**Table of minimum direct gaps for crystals of space group C2/m**

We consider 19 crystals of space group C2/m. Their minimum direct gaps were calculated with GPAW 26.7.0 at the GLLB-SC level and are listed below. The crystal structures had been relaxed with PBE before these calculations. The column with the mean atomic mass requires no calculation, since it is determined by the formula alone.

| crystal | minimum direct gap (eV) | mean atomic mass (u) |
|---|---|---|
| LiNbO3 | 6.2 | 30 |
| Si2Sn | 1.0 | 58 |
| Zr3SiO8 | 5.2 | 36 |
| HgPtSe2 | 2.1 | 138 |
| Li2AlGaO4 | 7.5 | 22 |
| HfSi3O8 | 6.5 | 33 |
| Ti3SiO8 | 3.4 | 25 |
| Sr2InSbN4 | 1.7 | 58 |
| MgV2O6 | 4.2 | 25 |
| Na3HF2 | 8.5 | 18 |
| NaCuO2 | 1.9 | 30 |
| Na2CO3 | 8.1 | 18 |
| Hf3SiO8 | 5.5 | 58 |
| In2Ge2O7 | 4.0 | 44 |
| GaInS3 | 1.8 | 56 |
| YIn3N4 | 1.4 | 61 |
| Al2S3 | 3.6 | 30 |
| TiZnTl2S4 | 1.1 | 81 |
| CsRbLi4Cl6 | 9.2 | 38 |

Of the crystals listed, CsRbLi4Cl6 has the largest minimum direct gap, 9.2 eV, and Si2Sn the smallest, 1.0 eV. The mean atomic mass and the minimum direct gap tend to move in opposite directions: where the mean atomic mass is higher, the minimum direct gap is usually smaller. Not every pair follows this pattern. For Hf3SiO8 the mean atomic mass is 58 u and for NaCuO2 it is 30 u, so Hf3SiO8 has the higher mean atomic mass, yet the minimum direct gap of Hf3SiO8, 5.5 eV, is larger than the 1.9 eV of NaCuO2. Comparing CsRbLi4Cl6 with Ti3SiO8 yields one more exception: the mean atomic mass is higher for CsRbLi4Cl6 (38 u) than for Ti3SiO8 (25 u), but the minimum direct gap of CsRbLi4Cl6 (9.2 eV) is larger than that of Ti3SiO8 (3.4 eV).